Calculated lattice parameter a and longitudinal speed of sound of crystals with the wurtzite structure

We calculated the lattice parameter a and longitudinal speed of sound of 8 crystals with the wurtzite structure using PBE as implemented in Quantum ESPRESSO. The table below collects the values.

\begin{tabular}{lrr}
\hline
crystal & a (Å) & longitudinal speed of sound (km/s) \\
\hline
AlSb & 4.388 & 4.6 \\
AlN & 3.132 & 10.5 \\
GaP & 3.881 & 6.0 \\
GaAs & 4.056 & 4.7 \\
GaN & 3.218 & 7.3 \\
PtSi & 3.632 & 3.5 \\
GaSb & 4.375 & 3.9 \\
MgO & 3.316 & 8.0 \\
\hline
\end{tabular}

Where the longitudinal speed of sound was higher, the lattice parameter a was usually smaller. One exception was AlSb compared with PtSi. Its longitudinal speed of sound was higher, at 4.6 km/s versus 3.5 km/s, but its lattice parameter a, at 4.388 Å, was larger than the 3.632 Å of PtSi. The highest longitudinal speed of sound belonged to AlN (10.5 km/s), the lowest to PtSi (3.5 km/s). Along the series GaN 7.3 km/s, GaP 6.0 km/s, GaAs 4.7 km/s, GaSb 3.9 km/s, in which one element moved down a group of the periodic table, the longitudinal speed of sound fell at every step.